The density of states near the Fermi level, substitution energy and distance to the site's neighbours were calculated for 11 point defects in crystals that contain thorium. The method is r2SCAN. The program is the unnamed code.

| crystal | crystal structure | defect | DOS within 0.4 eV of the Fermi level (states/eV per atom) | substitution energy (eV) | mean distance to neighbours (Å) |
|---|---|---|---|---|---|
| ThIr3B2 | P6/mmm | Fe-doped, cell of 36 atoms | 0.39 | 1.26 | 2.18 |
| ThAl2Au2 | P4/nmm | Cu-doped, cell of 30 atoms | 0.38 | 0.96 | 2.46 |
| ThAl8Pd4 | I4/mmm | Fe-doped, cell of 26 atoms | 0.35 | 1.66 | 2.60 |
| Th8Cd3Cu | P422 | Al-doped, cell of 24 atoms | 1.10 | -0.58 | 2.76 |
| ThAl2 | cubic Laves | Ge-doped, cell of 24 atoms | 0.72 | 0.03 | 2.89 |
| ThAu | Cmcm | Hf-doped, cell of 24 atoms | 0.93 | 0.68 | 2.93 |
| ThNi | Pnma | Cu-doped, cell of 32 atoms | 0.87 | 0.55 | 2.93 |
| ThSiS | I4/mmm | Cl-doped, cell of 30 atoms | 0.23 | 0.56 | 3.00 |
| Th3YP8 | Pm | Se-doped, cell of 24 atoms | 0.23 | -1.84 | 3.04 |
| Th2Ga | I4/mcm | Si-doped, cell of 24 atoms | 0.97 | -0.37 | 3.12 |
| ThSbTe | P4/nmm | Y-doped, cell of 24 atoms | 0.38 | -0.50 | 3.27 |

- The distance to the site's neighbours is largest for Y-doped ThSbTe (3.27 Å) and smallest for Fe-doped ThIr3B2 (2.18 Å).
- Crystals with a larger distance to the site's neighbours mostly have a lower substitution energy.
- Compare Cl-doped ThSiS and Al-doped Th8Cd3Cu. Cl-doped ThSiS has a larger distance to the site's neighbours, 3.00 Å against 2.76 Å. Yet its substitution energy is higher, 0.56 eV against -0.58 eV.

Defect energies here are for neutral defects. Atoms come from or go to the pure elements.